Maximum gap near the Fermi level and maximum shift of a host atom of point defects in crystals that contain fluorine

For 12 point defects in crystals that contain fluorine, the maximum gap near the Fermi level and maximum shift of a host atom were calculated with PBEsol. The program used was Quantum ESPRESSO 7.5. The table below shows the results.

```
crystal,crystal structure,defect,max. gap near the Fermi level (eV),max. shift of a host atom (Å)
TiNF,I4_1md,"F interstitial, cell of 31 atoms",1.766,1.3
CsHF2,I4/mcm,"Cs vacancy, cell of 31 atoms",6.797,0.3
ZrSeF2,P4/mmm,"Se interstitial, cell of 33 atoms",0.638,1.4
BaPbF6,R-3m,"Pb interstitial, +1.6% biaxial strain in the (0001) plane, cell of 25 atoms",2.485,2.5
Tl2SiF6,Fm-3m,"F vacancy, cell of 35 atoms",3.527,0.1
BaLiF3,cubic perovskite,"Li interstitial, cell of 41 atoms",6.568,0.6
Li6MgF8,Fm-3m,"Li vacancy, cell of 29 atoms",8.386,0.1
NaF,rock salt,"Na interstitial, cell of 33 atoms",5.921,0.4
PbF2,R-3m,"Pb vacancy, −3% biaxial strain in the (111) plane, cell of 23 atoms",3.010,0.4
LiF,rock salt,"Li vacancy, cell of 31 atoms",9.059,0.1
CaF2,Pnma,"Ca vacancy, cell of 23 atoms",7.762,0.4
Na4LiF5,R-3m,"Na vacancy (site 1 of 2), cell of 29 atoms",6.515,0.1
```

- Of all crystals in the table, the Li vacancy in LiF has the largest maximum gap near the Fermi level and the Se interstitial in ZrSeF2 the smallest.
- As a rule of thumb for this table, the larger the maximum shift of a host atom, the smaller the maximum gap near the Fermi level. Not every pair of crystals follows it.
- The Ca vacancy in CaF2 and the F vacancy in Tl2SiF6 do not follow this tendency. The Ca vacancy in CaF2 has the larger maximum shift of a host atom (0.4 Å against 0.1 Å), but its maximum gap near the Fermi level is larger (7.762 eV against 3.527 eV).